Listed here are 20 crystals of three elements with their volume per atom and density. These are calculated values, obtained with rVV10 in the unnamed code, not measurements. The mean atomic mass is not a result of the calculations. It follows directly from the chemical formula.

```
crystal           mean atomic mass (u)  volume per atom (Å³)  density (g/cm³)
FeH2O2 (P-3m1)                    18.0                 8.399            3.553
SbAsS3 (C2/m)                     58.6                24.244            4.012
TiMo3S8 (P-6m2)                   49.3                18.780            4.364
AlAuCl4 (R-3m)                    61.0                22.228            4.554
WSn4S10 (P-3m1)                   65.3                22.590            4.799
Mo3TeO12 (Pm)                     38.0                12.832            4.913
Ti3Te5Se (R3)                     95.6                27.174            5.843
InCuO (Pma2)                      64.8                18.282            5.885
Sb4Te5Se (Cm)                    120.4                33.294            6.005
BiSBr (Pnma)                     107.0                28.162            6.308
VNi3Te8 (C2/m)                   104.0                25.060            6.890
CdNiSb3 (I4mm)                   107.3                25.394            7.015
Bi3SbTe6 (Pm)                    151.4                35.688            7.046
Mo3SnTe8 (Pm)                    118.9                27.939            7.070
Cd3PbO4 (I4mm)                    76.1                17.343            7.282
Bi2SeO5 (Aem2)                    72.1                16.427            7.290
WSnTe4 (P3m1)                    135.5                30.295            7.427
Au2Ge2Te5 (P3m1)                 130.8                27.097            8.015
WSeS (R3m)                        98.3                19.913            8.196
CdPtSb3 (I4mm)                   134.6                25.824            8.652
```

The density ranges from 3.553 g/cm³ for FeH2O2 to 8.652 g/cm³ for CdPtSb3. Broadly, the density follows the mean atomic mass: a higher mean atomic mass mostly goes with a higher density. Sb4Te5Se and Bi2SeO5 show an exception. The mean atomic mass is higher for Sb4Te5Se (120.4 u, against 72.1 u for Bi2SeO5), yet the density of Sb4Te5Se is lower: 6.005 g/cm³ against 7.290 g/cm³. Sb4Te5Se is less dense than Bi2SeO5 even though its atoms are heavier. The reason is that they take up more room, 33.294 Å³ per atom against 16.427 Å³, and density is the mean atomic mass divided by the volume per atom. Bi3SbTe6 and WSeS likewise go against the tendency. Of the two, Bi3SbTe6 has the higher mean atomic mass (151.4 u, compared with 98.3 u for WSeS), and still its density of 7.046 g/cm³ is lower than the 8.196 g/cm³ of WSeS. Bi3SbTe6 has heavier atoms than WSeS and is still less dense. The larger volume per atom of Bi3SbTe6, 35.688 Å³ compared with 19.913 Å³, accounts for this, since density is mean atomic mass divided by volume per atom. A mean density of 7.650 g/cm³ is found for the 3 crystals that contain cadmium, against 6.010 g/cm³ for all other crystals in the table.